The density and volume per atom shown here for 9 crystals of four elements come from PET-OMAD-S calculations run in UPET.

```
crystal             density (g/cm³)  volume per atom (Å³)
ScAl2BN4 (P3m1)                 3.4                 10.25
YGaBiN3 (P3m1)                  8.5                 13.34
Y2AlGaN4 (Cm)                   4.8                 14.36
CuPd2AsP (Pmm2)                 7.4                 17.05
CaZn2SbN (Pmmm)                 5.9                 17.38
AlIn5As2N4 (Cm)                 6.1                 18.24
Sc6SnB2Sb (P4/mmm)              4.6                 19.37
AlIn2SbP2 (I-4m2)               4.6                 26.21
Sn6Te3SeS2 (Pmmm)               6.1                 28.09
```

The density doesn't follow the volume per atom in any obvious pattern across this table. The density follows from two numbers: the mean atomic mass and the volume per atom. Divide the first (in u) by the second (in Å³) and multiply by 1.6605 to get g/cm³.